**Mean nearest-neighbour distance, density and formation energy of selected crystals that contain selenium**

Using MACE 0.3.16 at the MACE-MPA-0 level, the mean nearest-neighbour distance, density and formation energy were obtained for 16 crystals that contain selenium. They are listed below. The mean atomic mass column is obtained from the formula, not from the calculations.

```
crystal       structure  mean nearest-neighbour distance (Å)  density (g/cm³)  formation energy (eV/atom)  mean atomic mass (u)
Mg2ZnSe2S         I-4m2                                 2.50            3.399                      -1.120                 50.67
CaMg3Se4             Cm                                 2.62            3.053                      -1.375                 53.61
Zn5TeSeS3          Imm2                                 2.42            4.623                      -0.695                 62.97
Mg2Ge2Te3Se3         Cm                                 2.65            4.852                      -0.426                 81.36
Sn3SeS2            Immm                                 2.94            5.304                      -0.412                 83.20
La4Se3O3           P2/m                                 2.58            6.028                      -2.588                 84.05
La2AlGaSe6       P4/mmm                                 2.67            5.830                      -1.002                 84.84
HfSnSe2S2            P1                                 2.61            6.384                      -0.755                 86.54
Cu2HgSnSe4        I-42m                                 2.50            6.194                      -0.288                 95.28
GaAgTeSe           Fmmm                                 2.68            6.349                      -0.199                 96.04
InGeBiSe4         I-4m2                                 2.83            6.322                      -0.270                101.76
Ta2Se5           I4/mmm                                 2.47            4.461                      -0.269                108.11
Ba2Hf2Te3Se3      P-6m2                                 2.97            6.406                      -1.365                125.14
Pb5Se2S3           Imm2                                 2.97            7.508                      -0.554                129.01
Tl3AsSe3            R3m                                 2.75            6.911                      -0.329                132.14
Pb4TeSe2S        I4/mmm                                 3.07            7.686                      -0.508                143.30
```

Pb4TeSe2S has the largest mean nearest-neighbour distance in the table (3.07 Å) and Zn5TeSeS3 the smallest (2.42 Å). The density and the mean nearest-neighbour distance tend to rise together. HfSnSe2S2 and Sn3SeS2 go against this: HfSnSe2S2 has the higher density (6.384 g/cm³ against 5.304 g/cm³), yet its mean nearest-neighbour distance is smaller (2.61 Å against 2.94 Å).